# Computed Poisson's ratio, effective electron mass, effective hole mass and shear modulus for a set of crystals that contain silicon

This entry collects Poisson's ratio, effective electron mass, effective hole mass and shear modulus for 8 crystals that contain silicon. The values come from rVV10 calculations carried out in the unnamed plane-wave code.

| crystal | structure | Poisson's ratio | electron mass (mₑ) | hole mass (mₑ) | shear modulus (GPa) |
|---|---|---|---|---|---|
| ZnAlGaSiAs4 | I-4 | 0.24 | 0.05 | 0.114 | 40 |
| Si2SeS3 | P-3m1 | 0.24 | 0.38 | 0.568 | 28 |
| ZnAl2SiAs4 | I-42m | 0.24 | 0.07 | 0.176 | 40 |
| Si4Se7S | P3m1 | 0.25 | 0.40 | 0.413 | 24 |
| Cr2SiGeSe6 | R3 | 0.28 | 1.25 | 2.151 | 20 |
| SiBiTe3 | R-3 | 0.28 | 0.10 | 0.254 | 14 |
| Pd2SiGeS6 | Cm | 0.31 | 0.45 | 0.999 | 13 |
| PdSiS3 | C2/m | 0.32 | 0.49 | 1.298 | 12 |

The Poisson's ratio and the shear modulus tend to move in opposite directions across the table.